For 6 crystals that contain oxygen I computed band gap, effective electron mass and effective hole mass at the r2SCAN level in the unnamed code. The table gives the values. The crystal structures were relaxed beforehand with PBEsol. Unlike the other values, the mean atomic mass follows from the formula alone.

| crystal | structure | band gap (eV) | mean atomic mass (u) | electron mass (mₑ) | hole mass (mₑ) |
|---|---|---|---|---|---|
| MnCd2SiO6 | Fm-3m | 0.90 | 40.4 | 0.675 | 1.305 |
| LaNbO4 | Pmc2_1 | 3.19 | 49.3 | 1.883 | 1.311 |
| Zr2Hf2GeO10 | R-3m | 2.86 | 51.5 | 2.942 | 1.406 |
| SrSc2SnO6 | R32 | 1.90 | 39.2 | 0.457 | 1.615 |
| AlGaIn2O6 | Cm | 2.08 | 42.2 | 0.251 | 2.300 |
| Ta2O5 | C2/c | 3.64 | 63.1 | 2.891 | 3.723 |

The largest value of band gap in this set, 3.64 eV, is that of Ta2O5. The smallest, 0.90 eV, is that of MnCd2SiO6. As a rule, the band gap is larger where the mean atomic mass is higher, though not in every case. An exception is MnCd2SiO6: its mean atomic mass (40.4 u) is higher than that of SrSc2SnO6 (39.2 u), yet its band gap (0.90 eV) is smaller than that of SrSc2SnO6 (1.90 eV).